### Table of surface energy, mean nearest-neighbour distance, ionisation energy and band gap for films that contain sodium

The surface energy, mean nearest-neighbour distance, ionisation energy and band gap given here for 15 films that contain sodium come from PBEsol calculations in GPAW.

```
crystal            crystal structure    film  surface energy (J/m²)  mean nearest-neighbour distance (Å)  ionisation energy (eV)  band gap (eV)
NaF(001)                   rock salt  11.6 Å                   0.29                                 2.31                   6.819          5.786
Na2ZnSnO4(010)                  C2/m   6.3 Å                   1.24                                 2.08                   5.061          1.283
Na2BrCl(110)                  P4/mmm   5.8 Å                   0.14                                 2.81                   6.697          4.719
NaZnAs(100)                   P4/nmm   8.2 Å                   0.53                                 2.64                   3.540          0.293
Na2S(001)                       Pnma   8.3 Å                   0.39                                 2.68                   3.792          1.920
Na3AlGeSe(010)                  Ima2  20.6 Å                   0.27                                 2.75                   2.626          0.443
NaS(11-20)                  P6_3/mmc   6.7 Å                   0.43                                 2.44                   4.089          1.250
BaNa2S2(11-20)                 P-3m1   9.1 Å                   0.54                                 2.80                   4.391          2.469
NaBeAs(11-20)               P6_3/mmc   7.6 Å                   0.93                                 2.36                   4.651          1.593
Na2Li2TeSe(11-20)                R3m   9.4 Å                   0.27                                 2.70                   4.473          2.251
Na3Sb(0001)                 P6_3/mmc  18.9 Å                   0.28                                 3.09                   2.848          0.538
KNaI2(11-20)                    R-3m   4.7 Å                   0.16                                 3.11                   5.662          3.696
NaGeNO(100)                   Pca2_1  11.2 Å                   1.09                                 1.89                   5.577          2.313
NaInSe2(11-20)                  R-3m   4.0 Å                   0.25                                 2.67                   5.644          2.256
Na2Se3(110)                   Cmc2_1   5.8 Å                   0.22                                 2.61                   4.602          1.349
```

Crystals with a larger band gap mostly have a higher ionisation energy. The tendency fails for BaNa2S2(11-20) compared with Na2ZnSnO4(010): band gap 2.469 eV against 1.283 eV, yet ionisation energy 4.391 eV against 5.061 eV, so its ionisation energy is lower despite its larger band gap. Of these crystals, NaF(001) has the largest band gap, at 5.786 eV, and NaZnAs(100) the smallest band gap, at 0.293 eV.